For 14 point defects in crystals that contain zirconium, the table gives the change in volume per atom, maximum gap near the Fermi level and distance to the site's neighbours that PBEsol calculations in the unnamed plane-wave code yield.

| crystal | crystal structure | defect | change in volume (%) | max. gap near the Fermi level (eV) | mean distance to neighbours (Å) |
|---|---|---|---|---|---|
| ZrTiPb2O6 | Pmm2 | Tl-doped, cell of 40 atoms | -0.2 | 1.99 | 2.75 |
| Zr3Ni3Sb4 | I-43d | Ir-doped, cell of 40 atoms | 1.1 | 0.39 | 2.70 |
| ZrHfGe2O8 | I-4 | Cl-doped, cell of 24 atoms | 6.1 | 3.05 | 2.34 |
| ZrSiO4 | I4_1/amd | Y-doped, cell of 48 atoms | 1.5 | 4.64 | 2.30 |
| ZrO2 | rutile | F-doped, cell of 24 atoms | 1.1 | 3.74 | 2.28 |
| ZrTi3O8 | P2 | P-doped, cell of 24 atoms | 5.2 | 0.87 | 2.20 |
| Ba2ZrSnO6 | Fm-3m | Sb-doped, cell of 40 atoms | 1.1 | 2.16 | 2.11 |
| ZrHf3O8 | Pmm2 | Sc-doped, cell of 24 atoms | -0.1 | 4.37 | 2.09 |
| Zr3GeO8 | Cmmm | Sb-doped, cell of 48 atoms | 0.2 | 1.72 | 2.08 |
| BaSrZrTiO6 | P4_2/m | Hf-doped, cell of 40 atoms | -0.2 | 2.49 | 2.07 |
| ZrHfSi2O8 | Cm | Pd-doped, cell of 36 atoms | 2.5 | 1.76 | 1.97 |
| ZrTiO4 | P2/c | V-doped, cell of 36 atoms | -1.9 | 2.20 | 1.96 |
| ZrHfTi2O8 | Cmm2 | 12.5% V | -0.4 | 1.47 | 1.95 |
| Zr2HfSnS2O6 | Fmm2 | Nb-doped, cell of 24 atoms | -1.6 | 1.58 | 1.93 |

Of all entries, Y-doped ZrSiO4 has the largest maximum gap near the Fermi level, at 4.64 eV, and Ir-doped Zr3Ni3Sb4 the smallest maximum gap near the Fermi level, at 0.39 eV. In this table, the maximum gap near the Fermi level and the distance to the site's neighbours show no clear relation.